**Calculated maximum shift of a host atom and maximum atomic spin moment of point defects in crystals that contain bromine**

The maximum shift of a host atom and maximum atomic spin moment shown below were not measured but calculated, with rVV10 in the unnamed code, for 7 point defects in crystals that contain bromine.

```
crystal      crystal structure                                             defect  max. shift of a host atom (Å)  max. spin moment of an atom (μB)
Mg2FeBr5Cl                P3m1        Mg vacancy (next to 6 Br), cell of 35 atoms                            0.1                              3.53
ThBaBr6                   Pmma                  Cu interstitial, cell of 33 atoms                            0.3                              0.20
Ge3I5Br                   P3m1          I vacancy (site 2 of 5), cell of 35 atoms                            0.5                              0.19
ThCa2HfBr12               Pmm2         Br vacancy (site 3 of 8), cell of 31 atoms                            0.2                              0.23
GaNiS2Br2                 Pmm2          S vacancy (site 2 of 2), cell of 23 atoms                            0.3                              0.47
CrSBr                     Pmmn                       Cr vacancy, cell of 35 atoms                            0.2                              2.68
PbBr2                     P3m1  Br-on-Pb antisite (site 2 of 3), cell of 36 atoms                            0.7                              0.21
```

Reading down the column, we find that the maximum atomic spin moment is largest for the Mg vacancy in Mg2FeBr5Cl, at 3.53 μB, and smallest for the I vacancy in Ge3I5Br, at 0.19 μB. As a rule of thumb for this table, a larger maximum shift of a host atom mostly comes with a smaller maximum atomic spin moment, even if not every pair of crystals follows it. The comparison of the S vacancy in GaNiS2Br2 with the Br vacancy in ThCa2HfBr12 goes against the trend. Although the S vacancy in GaNiS2Br2 has the larger maximum shift of a host atom of the two, 0.3 Å rather than 0.2 Å, its maximum atomic spin moment is larger: 0.47 μB against 0.23 μB.